Longitudinal speed of sound, Debye temperature, density and bulk modulus of crystals of space group Cmmm that contain palladium

Below are the longitudinal speed of sound, Debye temperature, density and bulk modulus of 9 crystals of space group Cmmm that contain palladium. Each value was computed with MACE-MPA-0 in MACE 0.3.16.

```
crystal   longitudinal speed of sound (km/s)  elastic Debye temperature (K)  density (g/cm³)  bulk modulus (GPa)
Fe2Ni9Pd                               5.994                         467.71              9.0               202.1
Ni3Pd                                  5.706                         435.54              9.6               197.2
Co2NiPd                                5.905                         475.76              9.6               194.6
CoNi2Pd                                5.736                         444.73              9.6               194.1
TiNbPd14                               4.900                         333.78             11.0               172.7
Ni3PdSi8                               6.236                         356.97              4.9               148.0
LaNi2Pd3                               4.456                         294.68              9.2               118.6
SrPd3Pt2                               3.979                         258.61             11.5               116.1
SrPd4Pt                                4.034                         264.01             10.2               104.5
```

In most of the table, where the density is higher, the longitudinal speed of sound is lower. The tendency does not hold for Ni3Pd and LaNi2Pd3. The density of Ni3Pd, 9.6 g/cm³, is higher than that of LaNi2Pd3, 9.2 g/cm³, but its longitudinal speed of sound, 5.706 km/s, is higher than the 4.456 km/s of LaNi2Pd3. Averaged over the 6 crystals that contain nickel, the density is 8.7 g/cm³, compared with 10.9 g/cm³ for the rest. SrPd3Pt2 has the highest density in the table (11.5 g/cm³). The lowest density is found for Ni3PdSi8 (4.9 g/cm³).